### On the electron affinity, band gap and ionisation energy of films that contain magnesium

The table below lists the electron affinity, band gap and ionisation energy of 9 films that contain magnesium, all calculated at the rSCAN level with VASP. All structures had been relaxed beforehand at the r2SCAN level.

| crystal | crystal structure | film | electron affinity (eV) | band gap (eV) | ionisation energy (eV) |
|---|---|---|---|---|---|
| Mg2Si(311) | antifluorite | 11.4 Å | 3.625 | 0.157 | 3.782 |
| Mg2Ge(110) | antifluorite | 13.5 Å | 3.440 | 0.622 | 4.062 |
| CaMg2Sb2(10-11) | P-3m1 | 7.1 Å | 3.784 | 1.369 | 5.153 |
| MgSnAs2(110) | I-42d | 10.8 Å | 4.404 | 1.052 | 5.455 |
| Mg5Te3Se2(100) | C2/m | 9.2 Å | 3.431 | 2.039 | 5.470 |
| MgO(001) | rock salt | 10.5 Å | 1.268 | 4.268 | 5.536 |
| MgHf2O5(001) | Cmcm | 10.4 Å | 1.584 | 4.125 | 5.709 |
| MgSe(110) | zinc blende | 10.5 Å | 3.193 | 3.241 | 6.434 |
| Mg3Se2S(11-20) | P3m1 | 8.3 Å | 3.117 | 3.432 | 6.548 |

There is a general tendency for the band gap to be smaller in those crystals whose electron affinity is larger. The tendency does not hold for CaMg2Sb2(10-11) and Mg2Ge(110). Although the electron affinity of CaMg2Sb2(10-11) is larger (3.784 eV as against 3.440 eV), its band gap of 1.369 eV is larger than the 0.622 eV of Mg2Ge(110).